### Calculated lattice parameter c, density and mean nearest-neighbour distance of crystals of the CdI2 type that contain gold

The table lists the lattice parameter c, density and mean nearest-neighbour distance of 7 crystals of the CdI2 type that contain gold, calculated with PBEsol in the unnamed code.

```
crystal	c (Å)	density (g/cm³)	mean nearest-neighbour distance (Å)
Cu2Au	6.2847	13.2	2.5485
Al2Au	6.1364	8.3	2.6674
Ga2Au	5.9213	10.8	2.6701
LiAu2	6.8386	14.1	2.6848
AuPd2	6.8305	14.8	2.7567
In2Au	6.3910	10.5	2.8176
Ag2Au	7.0074	13.6	2.8555
```

The mean nearest-neighbour distance and the lattice parameter c tend to rise together: a larger mean nearest-neighbour distance usually goes with a larger lattice parameter c. Ga2Au and Cu2Au go against this tendency. The mean nearest-neighbour distance of Ga2Au is larger (2.6701 Å against 2.5485 Å), yet its lattice parameter c is smaller: 5.9213 Å against 6.2847 Å. The mean nearest-neighbour distance increases steadily in the series Al2Au 2.6674 Å, Ga2Au 2.6701 Å, In2Au 2.8176 Å. Ag2Au has the largest mean nearest-neighbour distance, 2.8555 Å, while Cu2Au has the smallest, 2.5485 Å.